## Computed volume per atom, formation energy and density for a set of crystals that contain tin

The table lists the volume per atom, formation energy and density of 11 crystals that contain tin, calculated with PBE in VASP. Unlike the other columns, the mean atomic mass requires no calculation beyond the formula.

```json
[
  {"crystal": "SiSn5Pb4 (R3m)", "volume per atom (Å³)": 37.565, "formation energy (eV/atom)": 0.18, "density (g/cm³)": 6.41, "mean atomic mass (u)": 145.0},
  {"crystal": "Hf2SnN4 (Imma)", "volume per atom (Å³)": 13.483, "formation energy (eV/atom)": -0.95, "density (g/cm³)": 9.36, "mean atomic mass (u)": 76.0},
  {"crystal": "SiGeSn2 (Cm)", "volume per atom (Å³)": 28.790, "formation energy (eV/atom)": 0.09, "density (g/cm³)": 4.88, "mean atomic mass (u)": 84.5},
  {"crystal": "CoCuSn2 (Pmn2_1)", "volume per atom (Å³)": 17.207, "formation energy (eV/atom)": 0.03, "density (g/cm³)": 8.68, "mean atomic mass (u)": 90.0},
  {"crystal": "LaTiAlSnO6 (F-43m)", "volume per atom (Å³)": 11.650, "formation energy (eV/atom)": -2.75, "density (g/cm³)": 6.11, "mean atomic mass (u)": 42.8},
  {"crystal": "NiCuSn2 (P-6m2)", "volume per atom (Å³)": 18.377, "formation energy (eV/atom)": -0.14, "density (g/cm³)": 8.12, "mean atomic mass (u)": 89.9},
  {"crystal": "Na2MgSn (P6_3/mmc)", "volume per atom (Å³)": 28.151, "formation energy (eV/atom)": -0.21, "density (g/cm³)": 2.79, "mean atomic mass (u)": 47.2},
  {"crystal": "Ni3Cu3Sn2 (Amm2)", "volume per atom (Å³)": 13.730, "formation energy (eV/atom)": -0.08, "density (g/cm³)": 9.13, "mean atomic mass (u)": 75.5},
  {"crystal": "Ge3Sn3P8 (P-6)", "volume per atom (Å³)": 27.081, "formation energy (eV/atom)": 0.11, "density (g/cm³)": 3.60, "mean atomic mass (u)": 58.7},
  {"crystal": "Si4Ge3Sn (P-43m)", "volume per atom (Å³)": 23.361, "formation energy (eV/atom)": 0.08, "density (g/cm³)": 3.99, "mean atomic mass (u)": 56.1},
  {"crystal": "NiRuSiSn (Pmn2_1)", "volume per atom (Å³)": 15.961, "formation energy (eV/atom)": -0.34, "density (g/cm³)": 7.97, "mean atomic mass (u)": 76.6}
]
```

A higher formation energy mostly goes with a larger volume per atom in these crystals. The trend does not hold for CoCuSn2 relative to Na2MgSn: formation energy 0.03 eV/atom against -0.21 eV/atom, volume per atom 17.207 Å³ against 28.151 Å³. The crystal with the higher formation energy thus has the smaller volume per atom. Extremes of formation energy: maximum 0.18 eV/atom (SiSn5Pb4), minimum -2.75 eV/atom (LaTiAlSnO6).